**Maximum atomic spin moment and density in crystals that contain neodymium, calculated values**

Below are 10 crystals that contain neodymium. For each, the table gives maximum atomic spin moment and density as calculated with PBE in the unnamed code.

```
crystal     structure  max. spin moment of an atom (μB)  density (g/cm³)
Nd3Tl      Cu3Au type                             3.670              8.5
NdTe        rock salt                             3.514              6.7
NdS         rock salt                             3.362              6.1
NdSbTe         P4/nmm                             3.165              7.2
Nd2FeO4        I4/mmm                             3.052              7.5
NaNdS2           R-3m                             3.017              3.9
NdHS           P4/nmm                             2.945              5.9
Nd2PdO4        I4/mmm                             2.911              7.6
SrNd4PbO8        Amm2                             2.882              7.1
NdCuO2       I4_1/amd                             2.808              6.7
```

The density does not follow the maximum atomic spin moment in any clear way in these data. Crystals that contain oxygen number 4. On average their maximum atomic spin moment is 2.913 μB. For the remaining crystals it is 3.279 μB. The largest maximum atomic spin moment is that of Nd3Tl, at 3.670 μB. The smallest maximum atomic spin moment is that of NdCuO2, at 2.808 μB.